### Worked example: density and volume per atom of crystals that contain gallium

The values in the table are not measured but calculated: density and volume per atom for 10 crystals that contain gallium, obtained with r2SCAN in VASP 6.6.1.

```
crystal            density (g/cm³)  volume per atom (Å³)
Ga2In2AsN3 (P3m1)              6.3                 16.12
GaMoO4 (Cmmm)                  6.1                 10.48
GaTlS2 (I222)                  5.8                 24.15
AlGa3Se6 (R3)                  5.5                 21.29
AlGa2Sb3 (Imm2)                5.1                 29.12
Sc3Ga5N8 (I-4m2)               4.9                 12.60
AlGaIn2As3P (Cm)               4.9                 24.82
GaAlAs2 (Pmn2_1)               4.5                 22.83
Sc3GaO6 (R3)                   4.4                 11.25
AlGa3As2P2 (Cm)                4.3                 21.51
```

Looking down the density column, the largest value belongs to Ga2In2AsN3 (6.3 g/cm³) and the smallest to AlGa3As2P2 (4.3 g/cm³). Knowing the density of a crystal here tells us little about its volume per atom. Density is the mean atomic mass divided by the volume per atom. With the mass in u and the volume in Å³, multiplying by 1.6605 gives the density in g/cm³. Of the crystals in the table, 5 contain aluminium. Their mean density is 4.9 g/cm³, compared with 5.5 g/cm³ for all the others.